### Calculated mean nearest-neighbour distances for crystals that contain selenium

For 14 crystals that contain selenium, the table gives the mean nearest-neighbour distances as calculated in VASP at the r2SCAN+D4 level. Unlike the other columns, the mean atomic mass is fixed by the formula alone.

```json
[
  {"crystal": "Na2Se", "structure": "antifluorite", "mean atomic mass (u)": 41.7, "mean nearest-neighbour distance (Å)": 2.928},
  {"crystal": "SiSeS", "structure": "P2/m", "mean atomic mass (u)": 46.4, "mean nearest-neighbour distance (Å)": 2.358},
  {"crystal": "Ga2SeS", "structure": "P6_3mc", "mean atomic mass (u)": 62.6, "mean nearest-neighbour distance (Å)": 2.394},
  {"crystal": "GaSb3Te2Se2S2", "structure": "Cm", "mean atomic mass (u)": 91.2, "mean nearest-neighbour distance (Å)": 2.646},
  {"crystal": "Mg3Cd3Te5Se", "structure": "Cm", "mean atomic mass (u)": 93.9, "mean nearest-neighbour distance (Å)": 2.714},
  {"crystal": "CdSe", "structure": "NiAs type", "mean atomic mass (u)": 95.7, "mean nearest-neighbour distance (Å)": 2.846},
  {"crystal": "Cd3TeSeS", "structure": "Imm2", "mean atomic mass (u)": 96.0, "mean nearest-neighbour distance (Å)": 2.636},
  {"crystal": "GaInTeSe", "structure": "Pm", "mean atomic mass (u)": 97.8, "mean nearest-neighbour distance (Å)": 2.574},
  {"crystal": "GaSbTe2Se", "structure": "R3m", "mean atomic mass (u)": 105.1, "mean nearest-neighbour distance (Å)": 2.838},
  {"crystal": "Cd6Te5Se", "structure": "P31m", "mean atomic mass (u)": 116.0, "mean nearest-neighbour distance (Å)": 2.756},
  {"crystal": "CdHg4Se5", "structure": "I-4m2", "mean atomic mass (u)": 131.0, "mean nearest-neighbour distance (Å)": 2.664},
  {"crystal": "Hg6TeSe3S2", "structure": "P3m1", "mean atomic mass (u)": 136.0, "mean nearest-neighbour distance (Å)": 2.630},
  {"crystal": "HgSe", "structure": "P3_121", "mean atomic mass (u)": 139.8, "mean nearest-neighbour distance (Å)": 2.525},
  {"crystal": "HgSe", "structure": "zinc blende", "mean atomic mass (u)": 139.8, "mean nearest-neighbour distance (Å)": 2.671}
]
```

Knowing the mean atomic mass of a crystal in this table tells little about its mean nearest-neighbour distance. Of all entries, Na2Se has the largest mean nearest-neighbour distance (2.928 Å) and SiSeS the smallest mean nearest-neighbour distance (2.358 Å).